The table below lists the surface energy, mean nearest-neighbour distance and band gap of 17 films that contain lithium, calculated with PBE in GPAW.

| crystal | crystal structure | film | surface energy (J/m²) | mean nearest-neighbour distance (Å) | band gap (eV) |
|---|---|---|---|---|---|
| NaLiAl2S4(11-20) | P3m1 | 9.6 Å | 0.0 | 2.2989 | 2.305 |
| LiMnS2(11-20) | R-3m | 3.5 Å | 0.3 | 2.3110 | 0.000 |
| Li3PSe4(100) | I-42m | 6.0 Å | 0.3 | 2.3161 | 1.905 |
| Li3LaSeC(11-20) | P3m1 | 10.1 Å | 0.6 | 2.3204 | 0.981 |
| LiNbS3(11-20) | R3c | 6.3 Å | 0.2 | 2.3277 | 1.135 |
| Li2AlPd(110) | F-43m | 10.8 Å | 0.9 | 2.5702 | 0.000 |
| LiZn(111) | Fd-3m | 14.2 Å | 0.7 | 2.6293 | 0.000 |
| Li2Ag(11-20) | R3m | 7.4 Å | 0.5 | 2.6844 | 0.000 |
| LiAg2Ge(110) | Heusler | 11.4 Å | 0.7 | 2.7419 | 0.000 |
| LiCuPb(11-20) | P6_3/mmc | 9.3 Å | 0.6 | 2.7490 | 0.000 |
| LiAg2(0001) | P-3m1 | 20.5 Å | 0.6 | 2.7668 | 0.000 |
| LiIn4Cu(100) | I422 | 13.5 Å | 0.5 | 2.7760 | 0.000 |
| BaLi2Si(100) | Pmmn | 9.3 Å | 0.6 | 2.7830 | 0.423 |
| Li5Bi(10-10) | R32 | 7.6 Å | 0.4 | 2.8111 | 0.000 |
| Li3YBi2(10-10) | P-3m1 | 8.1 Å | 0.8 | 2.8743 | 0.265 |
| LiI(110) | rock salt | 6.4 Å | 0.2 | 2.9118 | 3.207 |
| BaLiBi(10-10) | P-62m | 14.5 Å | 0.5 | 3.2405 | 0.486 |

Of the crystals listed, BaLiBi(10-10) has the largest mean nearest-neighbour distance, at 3.2405 Å, and NaLiAl2S4(11-20) has the smallest, at 2.2989 Å. No clear relation between the mean nearest-neighbour distance and the surface energy is apparent in this table. The surface energy of Li3LaSeC(11-20) is 0.6 J/m², that of LiNbS3(11-20) is 0.2 J/m², even though their mean nearest-neighbour distance is nearly identical (2.3204 Å and 2.3277 Å).